Lattice parameter a and formation energy of crystals of space group I-42d that contain phosphorus

Below are lattice parameter a and formation energy of 8 crystals of space group I-42d that contain phosphorus, calculated with LDA using CP2K. Mean atomic masses come straight from the formulas, not from the calculations.

```
crystal	mean atomic mass (u)	a (Å)	formation energy (eV/atom)
ZnPbP2	84	5.63	-0.035
Ga2SbP	73	5.73	-0.262
CdGeP2	62	5.67	-0.089
Ga2AsP	61	5.51	-0.377
CdSiP2	51	5.61	-0.199
MgGeP2	40	5.72	-0.292
ZnSiP2	39	5.31	-0.335
MgSiP2	29	5.68	-0.408
```

No clear trend links mean atomic mass to lattice parameter a in this set. A mean lattice parameter a of 5.53 Å holds for the 3 crystals that contain silicon, against 5.65 Å for the rest.